## Volume per atom and density of crystals of space group Fm-3m

Calculations with PBEsol in VASP give the volume per atom and density shown here. The set holds 9 crystals of space group Fm-3m.

| crystal | volume per atom (Å³) | density (g/cm³) |
|---|---|---|
| Cu3Sn | 13.91 | 9.2 |
| ZnSnI6 | 46.43 | 4.2 |
| Cs2SnI6 | 42.87 | 4.9 |
| Ba3Mg | 45.95 | 3.9 |
| Fe3Si | 10.58 | 7.7 |
| Sr3Mg | 42.27 | 2.8 |
| Ca3Mg | 34.91 | 1.7 |
| ScAlH6 | 12.02 | 1.3 |
| Cs2LiSbCl6 | 28.10 | 3.6 |

Of all the crystals here, ZnSnI6 has the largest volume per atom. Its value is 46.43 Å³. The smallest volume per atom is that of Fe3Si, 10.58 Å³. In this table, density and volume per atom show no clear relation. Here is the rule. Mean atomic mass over volume per atom gives the density. In u and Å³, the result times 1.6605 is in g/cm³. Here is a group series: Ca3Mg 34.91 Å³, Sr3Mg 42.27 Å³, Ba3Mg 45.95 Å³. The volume per atom increases from each crystal to the next. Split the table in two. The 3 crystals that contain magnesium average 41.04 Å³ in volume per atom, the others 25.65 Å³.